Calculated Young's modulus, transverse speed of sound, Poisson's ratio and elastic constant C11 for crystals that contain antimony

Calculations with MACE-MPA-0 in MACE 0.3.16 give the Young's modulus, transverse speed of sound, Poisson's ratio and elastic constant C11 shown here. The set holds 7 crystals that contain antimony.

```
crystal       structure  Young's modulus (GPa)  transverse speed of sound (km/s)  Poisson's ratio  C11 (GPa)
Li2TaSbO6            R3                 222.69                             3.834             0.20      227.5
LiTiSnSbO6           R3                  98.54                             2.661             0.31      149.2
GaB3Sb4           P-43m                  99.26                             2.536             0.31      126.2
AlGa5SbAs5         P3m1                  77.00                             2.465             0.29      102.6
AlGa3SbAs3         P3m1                  71.57                             2.408             0.29       92.9
In4SbP3           I-42m                  63.43                             2.216             0.32       79.6
GaSb        zinc blende                  64.81                             2.180             0.28       69.1
```

The highest Young's modulus belongs to Li2TaSbO6 (222.69 GPa). The lowest Young's modulus belongs to In4SbP3 (63.43 GPa). In most cases, the Young's modulus is higher when the elastic constant C11 is higher. This is a tendency, not a law.

One exception is LiTiSnSbO6 compared with GaB3Sb4. The elastic constant C11 of LiTiSnSbO6 is higher (149.2 GPa against 126.2 GPa). Its Young's modulus, 98.54 GPa, is still lower than the 99.26 GPa of GaB3Sb4. Split the table in two. The 4 crystals that contain gallium average 78.16 GPa in Young's modulus, the others 128.22 GPa.